We calculate the distance to the site's neighbours and change in volume per atom of 8 point defects in crystals that contain mercury with r2SCAN in the unnamed plane-wave code and collect the values in the table below.

```
crystal      crystal structure                      defect  mean distance to neighbours (Å)  change in volume (%)
Zn2CdHgS4                 P3m1  Al-doped, cell of 32 atoms                            2.320                  1.38
CdHg2Te3                    C2  Ga-doped, cell of 24 atoms                            2.657                 -1.52
HgGeSb2                    R3m  Sn-doped, cell of 28 atoms                            2.768                 -0.51
CuAgHgSiSe4                I-4  Ga-doped, cell of 32 atoms                            2.628                 -0.47
ZnHg2Te3                    C2  In-doped, cell of 24 atoms                            2.892                 -0.51
Cu2HgSnTe4               I-42m  Na-doped, cell of 32 atoms                            2.927                  0.42
Cd5HgO6                   C2/m  Zn-doped, cell of 36 atoms                            2.225                 -1.29
Hg3S2Cl2                 I2_13                      25% Se                            2.781                 -0.60
```

The change in volume per atom peaks at 1.38 % for Al-doped Zn2CdHgS4 and bottoms out at -1.52 % for Ga-doped CdHg2Te3. The table reveals no clear link between the distance to the site's neighbours and the change in volume per atom.